Using UPET and PET-OMAD-S, the bulk modulus, elastic constant C11 and Young's modulus were calculated for 10 crystals that contain bismuth. The results are tabulated below. The mean atomic mass requires no calculation beyond the chemical formula of each crystal.

```json
[
  {"crystal": "GaIn5Bi6", "structure": "P-4m2", "bulk modulus (GPa)": 41, "C11 (GPa)": 61, "Young's modulus (GPa)": 36, "mean atomic mass (u)": 158.1},
  {"crystal": "Ga4In4Bi4Sb3As", "structure": "R3m", "bulk modulus (GPa)": 41, "C11 (GPa)": 66, "Young's modulus (GPa)": 46, "mean atomic mass (u)": 125.9},
  {"crystal": "CaCd2BiAs", "structure": "P3m1", "bulk modulus (GPa)": 42, "C11 (GPa)": 75, "Young's modulus (GPa)": 46, "mean atomic mass (u)": 109.8},
  {"crystal": "BiSe3", "structure": "P4/mmm", "bulk modulus (GPa)": 70, "C11 (GPa)": 128, "Young's modulus (GPa)": 50, "mean atomic mass (u)": 111.5},
  {"crystal": "In5BiSb4", "structure": "I-4m2", "bulk modulus (GPa)": 43, "C11 (GPa)": 75, "Young's modulus (GPa)": 54, "mean atomic mass (u)": 127.0},
  {"crystal": "BaAgBi", "structure": "P6_3/mmc", "bulk modulus (GPa)": 36, "C11 (GPa)": 87, "Young's modulus (GPa)": 56, "mean atomic mass (u)": 151.4},
  {"crystal": "Ga5BiSb4", "structure": "I-4m2", "bulk modulus (GPa)": 46, "C11 (GPa)": 83, "Young's modulus (GPa)": 61, "mean atomic mass (u)": 104.5},
  {"crystal": "AgPd2Bi", "structure": "Heusler", "bulk modulus (GPa)": 124, "C11 (GPa)": 132, "Young's modulus (GPa)": 64, "mean atomic mass (u)": 132.4},
  {"crystal": "Al5BiSb4", "structure": "I-4m2", "bulk modulus (GPa)": 50, "C11 (GPa)": 92, "Young's modulus (GPa)": 71, "mean atomic mass (u)": 83.1},
  {"crystal": "GaMo6Bi", "structure": "Pm-3", "bulk modulus (GPa)": 223, "C11 (GPa)": 421, "Young's modulus (GPa)": 284, "mean atomic mass (u)": 106.8}
]
```

The bulk moduli and elastic constants C11 broadly follow each other: where the bulk modulus is higher, the elastic constant C11 is mostly higher too. CaCd2BiAs and BaAgBi run counter to this tendency. CaCd2BiAs has the higher bulk modulus of the two, 42 GPa against 36 GPa, but a lower elastic constant C11, 75 GPa against 87 GPa. Among the crystals listed, GaMo6Bi has the highest bulk modulus, at 223 GPa, while BaAgBi has the lowest, at 36 GPa. The bulk modulus falls monotonically along Al5BiSb4 50 GPa, Ga5BiSb4 46 GPa, In5BiSb4 43 GPa, in which only one element changes down the group.